Table of volume per atom and density for elemental crystals

For 11 elemental crystals we calculated volume per atom and density with PBE+D3(BJ), using GPAW 26.7.0, and collected the results in the table.

| crystal | volume per atom (Å³) | density (g/cm³) |
|---|---|---|
| Te (P3_121) | 31.98 | 6.6 |
| Y (hcp) | 31.51 | 4.7 |
| Lu (hcp) | 28.02 | 10.4 |
| Sn (bcc) | 26.07 | 7.6 |
| Ge (diamond) | 23.28 | 5.2 |
| Zr (hcp) | 22.38 | 6.8 |
| Hf (hcp) | 21.87 | 13.6 |
| As (R-3m) | 21.04 | 5.9 |
| Au (fcc) | 17.48 | 18.7 |
| Al (fcc) | 15.83 | 2.8 |
| C (P6_3/mmc) | 5.62 | 3.5 |

In this table, the density and the volume per atom are not related in any clear way. The density equals the mean atomic mass divided by the volume per atom. With the mass in u and the volume in Å³, multiplying by 1.6605 gives g/cm³.